# Calculated outward shift of the neighbours, maximum shift of a host atom and defect formation energy for point defects in crystals that contain aluminium

Calculations with PET-OMAD-S in UPET 0.3.1 provide the outward shift of the neighbours, maximum shift of a host atom and defect formation energy of the 8 point defects in crystals that contain aluminium compiled below.

```
crystal,crystal structure,defect,mean outward shift of neighbours (Å),max. shift of a host atom (Å),defect formation energy (eV)
Ti2AlGa,Cmmm,"Al vacancy, cell of 31 atoms",-0.02,0.043,2.55
Ti4AlInC2,P-6m2,"Al vacancy, −1.5% biaxial strain in the (0001) plane, cell of 31 atoms",0.00,0.029,2.53
AlGa2SbAs2,Imm2,"Sb vacancy, cell of 29 atoms",-0.51,0.642,2.08
LiAl,I4_1/amd,"Al vacancy, −0.75% biaxial strain in the (001) plane, cell of 31 atoms",-0.21,0.415,0.88
AlGaAu,I-4m2,"Au-on-Ga antisite, +4.5% biaxial strain in the (001) plane, cell of 24 atoms",0.00,0.113,0.22
AlGa2As3,Imm2,"Ga-on-Al antisite, cell of 30 atoms",0.00,0.003,0.22
Be4AlCu,Imm2,"Cu-on-Be antisite (12-fold site), −4.5% biaxial strain in the (110) plane, cell of 36 atoms",0.04,0.078,-0.38
TiNbAl12W2,I4/mmm,"Nb-on-W antisite, cell of 32 atoms",0.01,0.016,-1.10
```

The lowest defect formation energy in the table is that of the Nb-on-W antisite in TiNbAl12W2 (-1.10 eV), and the highest defect formation energy is that of the Al vacancy in Ti2AlGa (2.55 eV). Crystals with a larger outward shift of the neighbours tend to have a lower defect formation energy. The Al vacancy in Ti2AlGa and the Sb vacancy in AlGa2SbAs2 depart from this tendency. The Al vacancy in Ti2AlGa has the larger outward shift of the neighbours (-0.02 Å against -0.51 Å), yet its defect formation energy (2.55 eV) is higher than that of the Sb vacancy in AlGa2SbAs2 (2.08 eV). Defect energies are for neutral defects, with atoms exchanged against the pure elements.